**Computed values: mean nearest-neighbour distance, density and density of states near the Fermi level of crystals that contain gallium**

This table holds calculated mean nearest-neighbour distance, density and density of states near the Fermi level for 16 crystals that contain gallium. The method was LDA, run in CP2K 2026.2. Mean atomic mass comes from the chemical formula alone. No calculation was needed for it.

| crystal | mean nearest-neighbour distance (Å) | density (g/cm³) | DOS within 0.2 eV of the Fermi level (states/eV per atom) | mean atomic mass (u) |
|---|---|---|---|---|
| GaSiGeO6 (P2) | 1.655 | 3.110 | 0.85 | 29.60 |
| GaAlP2 (Pmmn) | 2.501 | 4.110 | 0.44 | 39.66 |
| AlGa2P3 (P-3m1) | 2.515 | 4.457 | 0.47 | 43.23 |
| CaGaN (P4/nmm) | 2.016 | 4.533 | 0.14 | 41.27 |
| CsGaSeO (Pmm2) | 2.271 | 5.054 | 0.25 | 74.40 |
| AlGa3SbN3 (Pmm2) | 2.012 | 5.407 | 0.16 | 49.99 |
| AlGa2SbN2 (P3m1) | 2.056 | 5.634 | 0.21 | 52.70 |
| Ti2GaC (P6_3/mmc) | 2.251 | 5.677 | 0.33 | 44.37 |
| Ga3In2Sb5 (R3m) | 2.667 | 5.766 | 0.03 | 104.76 |
| GaBSb2 (P3m1) | 2.361 | 6.025 | 0.09 | 81.01 |
| V2GaC (P6_3/mmc) | 2.153 | 6.726 | 0.55 | 45.90 |
| GaSb (I-4m2) | 2.810 | 7.055 | 0.38 | 95.74 |
| Zr2Ga (I4/mcm) | 2.775 | 7.287 | 0.87 | 84.06 |
| ZrGa3 (I4/mmm) | 2.755 | 7.646 | 0.22 | 75.10 |
| Ga5Hg (P-6m2) | 2.912 | 8.209 | 0.34 | 91.53 |
| GaMoAs (I4mm) | 2.632 | 9.102 | 0.23 | 80.20 |

The mean nearest-neighbour distance ranges from 1.655 Å for GaSiGeO6 to 2.912 Å for Ga5Hg. Here mean nearest-neighbour distance and mean atomic mass mostly rise together. A larger mean nearest-neighbour distance usually comes with a higher mean atomic mass. GaAlP2 is an exception. Its mean nearest-neighbour distance is larger than that of AlGa3SbN3 (2.501 Å against 2.012 Å). Yet its mean atomic mass is lower: 39.66 u against 49.99 u. LDA tends to underestimate volumes slightly. This makes the densities slightly too high.